Below are the maximum zone-centre phonon frequency without LO shift, band gap, electronic permittivity and static permittivity of 13 crystals that contain nitrogen. They were calculated, not measured. The method was LDA, and the program was VASP 6.6.1.

| crystal | max. phonon at Γ, no LO shift (cm⁻¹) | band gap (eV) | electronic relative permittivity | static relative permittivity |
|---|---|---|---|---|
| Th2TeN2 (I4/mmm) | 549.33 | 1.46 | 10.220 | 29.88 |
| YScGaN3 (P3m1) | 624.98 | 0.65 | 9.838 | 47.97 |
| YScInN3 (Imm2) | 544.66 | 1.07 | 9.450 | 50.32 |
| YScInN3 (P3m1) | 599.22 | 1.06 | 9.360 | 43.78 |
| CuPN2 (I-42d) | 991.16 | 1.85 | 6.678 | 10.66 |
| GaN (wurtzite) | 697.71 | 2.11 | 5.642 | 9.93 |
| SiGe5N8 (I-4) | 882.10 | 2.48 | 5.403 | 11.24 |
| P3N5 (Imm2) | 1175.25 | 2.56 | 5.326 | 10.37 |
| AlB2N3 (P6_3mc) | 1254.54 | 3.58 | 4.837 | 8.80 |
| AlBN2 (P-4m2) | 952.12 | 2.97 | 4.767 | 9.93 |
| AlN (zinc blende) | 666.49 | 3.23 | 4.545 | 8.28 |
| KLi2BN2 (I4/mmm) | 1715.32 | 3.47 | 3.643 | 11.08 |
| Li2CN2 (I4/mmm) | 2096.37 | 3.43 | 2.835 | 4.99 |

The highest electronic permittivity in the table belongs to Th2TeN2, with 10.220. The lowest belongs to Li2CN2, with 2.835. Where the electronic permittivity is higher, the band gap is mostly smaller. An exception appears with Th2TeN2 and YScInN3 (P3m1). With 10.220, Th2TeN2 has the higher electronic permittivity, while YScInN3 (P3m1) has 9.360. The band gap of Th2TeN2, 1.46 eV, is larger than the 1.06 eV of YScInN3 (P3m1).